### Calculated minimum direct gap, ionisation energy and electron affinity of films with (11-20) faces

Every value in the table below is a calculated one: GPAW 26.7.0 was used with rSCAN to obtain the minimum direct gap, ionisation energy and electron affinity of 10 films with (11-20) faces. Before these calculations, the structures had been relaxed with another method, PBEsol.

```
crystal          crystal structure             film  minimum direct gap (eV)  ionisation energy (eV)  electron affinity (eV)
CsNbF6(11-20)                  R-3           12.0 Å                    5.966                  10.013                    4.06
ZnHgTeSe(11-20)               P3m1            4.3 Å                    2.303                   5.883                    3.58
Ge3Sn(11-20)                  P3m1  6.2 Å, H-capped                    2.237                   5.197                    3.17
GaP(11-20)                wurtzite            9.6 Å                    2.176                   5.793                    3.91
Ge(11-20)                 P6_3/mmc  8.0 Å, H-capped                    1.952                   4.879                    3.19
CuH(11-20)                wurtzite            5.7 Å                    1.790                   4.436                    3.38
SiGe(11-20)                   R-3m  5.9 Å, H-capped                    1.734                   4.925                    3.19
In2SbAs(11-20)                P3m1            8.9 Å                    1.251                   5.175                    3.92
In2CS(11-20)                   R3m            7.6 Å                    0.896                   5.120                    4.34
VInC2(11-20)                   R3m           10.2 Å                    0.590                   4.281                    3.86
```

The minimum direct gap ranges from 0.590 eV for VInC2(11-20) up to 5.966 eV for CsNbF6(11-20). If you sort the table by minimum direct gap, you will find that a larger minimum direct gap generally means a higher ionisation energy. Not every pair follows this pattern. Compare Ge(11-20) and In2SbAs(11-20): Ge(11-20) has the larger minimum direct gap, 1.952 eV to 1.251 eV, and still its ionisation energy, 4.879 eV, is lower than the 5.175 eV of In2SbAs(11-20). Averaged over the 3 crystals that contain indium, the minimum direct gap is 0.912 eV. For the remaining crystals the average is 2.594 eV.